A data brief on crystals of three elements: band gap, volume per atom and density of states near the Fermi level

We calculated the band gap, volume per atom and density of states near the Fermi level of 8 crystals of three elements with revTPSS, using VASP. The results are summarized in the table.

```
crystal,band gap (eV),volume per atom (Å³),DOS within 0.2 eV of the Fermi level (states/eV per atom)
TaNbN2 (P-6m2),0.00,10.81,0.06
Na6CdSn2 (C2/m),0.00,29.19,0.14
TiBiO3 (cubic perovskite),0.00,12.27,0.46
In2Ni6C (Fm-3m),0.00,11.63,0.65
NbVN2 (P4/mmm),0.00,10.07,0.64
ZrPtGe2 (Pmc2_1),0.00,17.25,0.49
Sc3InB (Pm-3m),0.00,20.26,0.93
ZrTiN2 (P4/mmm),0.00,10.92,0.42
```

The volume per atom ranges from 10.07 Å³ for NbVN2 to 29.19 Å³ for Na6CdSn2. There is no clear connection between the density of states near the Fermi level and the volume per atom of these crystals. Of the crystals listed, 3 contain nitrogen. Their mean volume per atom is 10.60 Å³, compared with 18.12 Å³ for the others.